We calculated the density and density of states near the Fermi level of 9 crystals that contain oxygen with PBE, using CP2K. The results are collected in the table.

| crystal | structure | density (g/cm³) | DOS within 0.2 eV of the Fermi level (states/eV per atom) |
|---|---|---|---|
| HfTiNO | R3m | 9.79 | 0.448 |
| ReO3 | P6_322 | 8.46 | 0.222 |
| Cs2AuPtO6 | Fm-3m | 7.95 | 1.277 |
| CaTaO3 | cubic perovskite | 6.96 | 0.234 |
| Zr3O | P6_322 | 6.68 | 0.707 |
| SrHfTi2O6 | P4/mmm | 6.45 | 0.472 |
| InAgO | Cmme | 6.32 | 0.061 |
| Sr2ZrNbO6 | C2/m | 5.42 | 0.238 |
| WMoO5 | I4mm | 4.77 | 0.403 |

We see no clear connection between the density and the density of states near the Fermi level of these crystals. The highest density of states near the Fermi level in the table belongs to Cs2AuPtO6, at 1.277 states/eV per atom. The lowest belongs to InAgO, at 0.061 states/eV per atom.